Mean nearest-neighbour distance and density across crystals of three elements

What follows is a table of 15 crystals of three elements. The mean nearest-neighbour distance and density in it were calculated at the rigid-ion Morse level with LAMMPS.

```
crystal             mean nearest-neighbour distance (Å)  density (g/cm³)
Ba3SrO4 (Pm-3m)                                  2.7121            5.864
CaMgO2 (P4/mmm)                                  2.2875            3.342
Sr2ZrO4 (Pbam)                                   2.2230            5.076
Ti3Zn2O8 (R-3m)                                  1.9434            4.526
TiSiO4 (P-42_1m)                                 1.8560            4.127
Li6CoO4 (P4_2/nmc)                               1.9726            2.723
TiCoO3 (R-3)                                     1.9292            4.849
SnSiO4 (I4_1/amd)                                1.6780            5.428
Li2TiO3 (C2/m)                                   1.9935            3.335
ZrTiO4 (P4/mmm)                                  2.1655            5.329
MgNiO2 (P-6m2)                                   2.0171            4.291
Sr4Al6O13 (I-43m)                                1.8893            3.212
MgZn3O4 (Imm2)                                   1.9992            5.427
Ca3Zr2O7 (I4/mmm)                                2.1620            4.003
MgZnO2 (Pm)                                      1.9682            4.250
```

For these crystals, knowing the mean nearest-neighbour distance doesn't tell you much about the density. If you sort by mean nearest-neighbour distance, Ba3SrO4 comes out on top with 2.7121 Å and SnSiO4 at the bottom with 1.6780 Å. Compare Li6CoO4 and MgZnO2. Their mean nearest-neighbour distance is almost equal, 1.9726 Å and 1.9682 Å, while the density is 2.723 g/cm³ for Li6CoO4 and 4.250 g/cm³ for MgZnO2.